For 12 crystals of the NiAs type, Fermi velocity and lattice parameter c as calculated with r2SCAN using the unnamed plane-wave code.

```json
[
  {"crystal": "BP", "mean Fermi velocity (×10⁵ m/s)": 11.195, "c (Å)": 5.08},
  {"crystal": "SiSn", "mean Fermi velocity (×10⁵ m/s)": 10.874, "c (Å)": 6.92},
  {"crystal": "PtBi", "mean Fermi velocity (×10⁵ m/s)": 9.501, "c (Å)": 5.53},
  {"crystal": "PdGe", "mean Fermi velocity (×10⁵ m/s)": 8.838, "c (Å)": 5.72},
  {"crystal": "PtGe", "mean Fermi velocity (×10⁵ m/s)": 8.357, "c (Å)": 5.38},
  {"crystal": "InBi", "mean Fermi velocity (×10⁵ m/s)": 8.321, "c (Å)": 7.68},
  {"crystal": "NiGe", "mean Fermi velocity (×10⁵ m/s)": 7.348, "c (Å)": 4.88},
  {"crystal": "InP", "mean Fermi velocity (×10⁵ m/s)": 6.380, "c (Å)": 6.54},
  {"crystal": "CoAs", "mean Fermi velocity (×10⁵ m/s)": 5.076, "c (Å)": 4.98},
  {"crystal": "NbRh", "mean Fermi velocity (×10⁵ m/s)": 4.475, "c (Å)": 5.39},
  {"crystal": "LaH", "mean Fermi velocity (×10⁵ m/s)": 3.249, "c (Å)": 6.83},
  {"crystal": "FeTe", "mean Fermi velocity (×10⁵ m/s)": 3.212, "c (Å)": 5.09}
]
```

InBi tops the table in lattice parameter c with 7.68 Å, and NiGe comes last with 4.88 Å. Lattice parameter c shows no clear dependence on Fermi velocity among these crystals. NiGe 4.88 Å, PdGe 5.72 Å, PtGe 5.38 Å: only one element changes, down a group, and lattice parameter c does not move one way only.